Calculated volume per atom and formation energy for crystals that contain silicon

For 13 crystals that contain silicon, the volume per atom and formation energy below were calculated with PBEsol in VASP 6.6.1.

```
crystal             volume per atom (Å³)  formation energy (eV/atom)
Ti3SiO8 (P3m1)                    22.305                      -2.995
WMoSi2Ge2 (P4mm)                  14.100                      -0.305
YHfCu2Si4 (P4mm)                  16.068                      -0.508
Ba3LaSi8 (Cmmm)                   23.547                      -0.439
CoPt3Si4 (Pm)                     13.961                      -0.739
TiSi8SnC10 (R3m)                  11.122                      -0.061
Si2SnS2O4 (P1)                    17.881                      -1.783
Si3Sb4 (P6_3/m)                   31.434                       0.397
Si8GeSn (R3m)                     21.611                       0.076
TaW3Si6Ge2 (Cm)                   13.998                      -0.354
NbNi2PtSi4 (Pm)                   13.956                      -0.464
Nd2HgSiO6 (P4/mmm)                12.598                      -2.180
CePd2Si2 (I4/mmm)                 17.055                      -0.936
```

Formation energy and volume per atom show no clear relation in this table. The volume per atom ranges from 11.122 Å³ for TiSi8SnC10 to 31.434 Å³ for Si3Sb4.